For 8 crystals of space group I-4m2, the density of states near the Fermi level and formation energy were calculated with LDA in SIESTA. The results are given in the following table.

| crystal | DOS within 0.2 eV of the Fermi level (states/eV per atom) | formation energy (eV/atom) |
|---|---|---|
| FeCoB2 | 0.594 | -0.51 |
| Ti2V2CN | 0.591 | -1.04 |
| Ga3SbN2 | 0.376 | -0.34 |
| AlPd3Bi2Br2 | 0.311 | -0.53 |
| AlCuAg2 | 0.290 | -0.09 |
| Ge2Pb3C | 0.289 | 0.81 |
| GaSb2As3 | 0.280 | 0.17 |
| Au4NCl | 0.200 | 0.48 |

A tendency is apparent: where the density of states near the Fermi level is higher, the formation energy is usually lower. This does not hold for FeCoB2 and Ti2V2CN. The density of states near the Fermi level is 0.594 states/eV per atom for FeCoB2 and 0.591 states/eV per atom for Ti2V2CN, whereas the formation energy is -0.51 eV/atom for FeCoB2 and -1.04 eV/atom for Ti2V2CN, so that the formation energy of FeCoB2 is higher. A close match in density of states near the Fermi level does not imply a close match in formation energy. The density of states near the Fermi level of AlCuAg2 is 0.290 states/eV per atom and that of Ge2Pb3C is 0.289 states/eV per atom, while the corresponding formation energies are -0.09 eV/atom and 0.81 eV/atom. Of the crystals in the table, Ge2Pb3C has the highest formation energy, at 0.81 eV/atom, and Ti2V2CN has the lowest, at -1.04 eV/atom.